The following table gives calculated values for the bulk modulus, volume per atom and shear modulus of 13 crystals of space group Cm. All values come from SevenNet-l3i5+D3(BJ) calculations performed in SevenNet.

| crystal | bulk modulus (GPa) | volume per atom (Å³) | shear modulus (GPa) |
|---|---|---|---|
| AlGa2In3Se4S2 | 28.0 | 25.98 | 12 |
| GaIn7Se8 | 28.1 | 29.08 | 12 |
| Bi2Sb2TeSe3S2 | 31.1 | 27.27 | 15 |
| Bi2Sb2Se3S3 | 32.3 | 25.39 | 16 |
| Hf2SnSe4S2 | 34.0 | 23.92 | 19 |
| Bi5SbTe5Se4 | 34.1 | 30.90 | 15 |
| Ga6SeS5 | 38.5 | 22.05 | 14 |
| Mg3Zn2CdTe6 | 42.4 | 31.80 | 13 |
| AlGaIn2Sb4 | 43.9 | 31.70 | 15 |
| GaIn5As6 | 55.7 | 27.62 | 22 |
| Zn7HgSe2S6 | 68.8 | 21.07 | 24 |
| Y3AlGa2N6 | 132.9 | 14.28 | 39 |
| Sc2TaNbO8 | 161.1 | 13.91 | 48 |

- Of all the entries, Mg3Zn2CdTe6 shows the largest volume per atom (31.80 Å³) and Sc2TaNbO8 the smallest (13.91 Å³).
- A higher shear modulus is usually accompanied by a smaller volume per atom in this table.
- Not every crystal fits. GaIn5As6 has a higher shear modulus than Ga6SeS5 (22 GPa against 14 GPa), but a larger volume per atom (27.62 Å³ against 22.05 Å³).
- A further counterexample is provided by AlGaIn2Sb4 and AlGa2In3Se4S2. Although the shear modulus of AlGaIn2Sb4 is higher (15 GPa against 12 GPa), its volume per atom is larger, at 31.70 Å³ as opposed to 25.98 Å³ for AlGa2In3Se4S2.
- Averaged over the 3 crystals that contain tellurium, the volume per atom is 29.99 Å³. For the remaining crystals the average is 23.50 Å³.